A table of band gap and effective electron mass for crystals of space group P3m1

Using PBE in CP2K, we calculated the band gap and effective electron mass of 8 crystals of space group P3m1, and the results are listed below.

```json
[
  {"crystal": "Ga3AlAs4", "band gap (eV)": 0.327, "electron mass (mₑ)": 0.028},
  {"crystal": "GaBP2", "band gap (eV)": 0.375, "electron mass (mₑ)": 0.325},
  {"crystal": "Pb3TeSeS", "band gap (eV)": 0.397, "electron mass (mₑ)": 0.122},
  {"crystal": "Zn2GeO3", "band gap (eV)": 0.676, "electron mass (mₑ)": 0.272},
  {"crystal": "Cs3KPt2C4", "band gap (eV)": 1.123, "electron mass (mₑ)": 0.367},
  {"crystal": "YAlGa4N6", "band gap (eV)": 1.769, "electron mass (mₑ)": 0.189},
  {"crystal": "Mg4SiGeO8", "band gap (eV)": 3.730, "electron mass (mₑ)": 0.401},
  {"crystal": "RbKGeF6", "band gap (eV)": 5.747, "electron mass (mₑ)": 0.662}
]
```

Crystals with a larger band gap tend to have a larger effective electron mass as well, though there are exceptions. Exceptions exist. Take YAlGa4N6: its band gap, 1.769 eV, is larger than that of GaBP2, 0.375 eV. Yet its effective electron mass, 0.189 mₑ, is smaller than that of GaBP2, 0.325 mₑ.

Band gaps calculated with PBE tend to fall short of measured band gaps. Keep in mind that a calculation like this cannot show whether each crystal can be made. Some are known only on paper.